Listed are 13 crystals that contain indium together with their band gaps. The values were calculated in Quantum ESPRESSO with PBEsol+D3(BJ). Relaxation of the crystal structures had been carried out beforehand with PBE+D3(BJ). The mean atomic mass in the table is not a result of the calculations but follows directly from the chemical formula.

```
crystal     structure  mean atomic mass (u)  band gap (eV)
InSe        NiAs type                  96.9           0.00
In2Se3           R-3m                  93.3           0.00
InSbTe2Se         R3m                 114.2           0.00
InTe         P6_3/mmc                 121.2           0.16
InSe              R3m                  96.9           0.19
InSe         P6_3/mmc                  96.9           0.26
GaInSe2           R3m                  85.6           0.26
Ga2In2Se3S       P3m1                  79.8           0.31
GaInSe2         P-3m1                  85.6           0.33
GaInSe2         P-6m2                  85.6           0.38
In4SeS3          P3m1                  79.3           0.54
InS          P6_3/mmc                  73.4           0.70
InS              C2/m                  73.4           0.71
```

In general, a higher mean atomic mass goes together with a smaller band gap in this set, although the relation is not strict. The tendency does not hold for InTe and InSe (NiAs type). With a mean atomic mass of 121.2 u, InTe exceeds InSe (NiAs type) (96.9 u) in this respect, but its band gap of 0.16 eV is larger than that of InSe (NiAs type), which is 0.00 eV.

The same departure is seen for InSe (R3m) relative to In2Se3: with 96.9 u against 93.3 u, InSe (R3m) has the higher mean atomic mass, and yet its band gap (0.19 eV) is larger than that of In2Se3 (0.00 eV). The band gap decreases monotonically through the series InS (P6_3/mmc) 0.70 eV, InSe (P6_3/mmc) 0.26 eV, InTe 0.16 eV, in which one element descends its group.